The following table gathers calculated values of the volume per atom, maximum zone-centre phonon frequency without LO shift and density of states near the Fermi level for 12 crystals of the CsCl type. All of them come from HSE06 calculations carried out in the unnamed code.

```
crystal  volume per atom (Å³)  max. phonon at Γ, no LO shift (cm⁻¹)  DOS within 0.2 eV of the Fermi level (states/eV per atom)
CuPd                     13.5                                   208                                                      0.234
AlPt                     14.4                                   217                                                      0.274
AlNi                     11.7                                   292                                                      0.300
NiSn                     15.8                                   124                                                      0.396
CoW                      13.6                                   248                                                      0.440
VRh                      14.1                                   188                                                      0.529
VMo                      14.1                                   307                                                      0.550
AlRu                     13.1                                   317                                                      0.627
VPt                      15.4                                   158                                                      0.772
PtRu                     14.5                                   166                                                      0.854
NiPt                     12.8                                   226                                                      1.013
AgRu                     15.1                                   226                                                      1.251
```

Crystals with a higher maximum zone-centre phonon frequency without LO shift mostly show a smaller volume per atom, even if a few do not follow this pattern. One exception is VMo: its maximum zone-centre phonon frequency without LO shift of 307 cm⁻¹ is higher than that of NiPt (226 cm⁻¹), but its volume per atom, 14.1 Å³, is larger than the 12.8 Å³ of NiPt.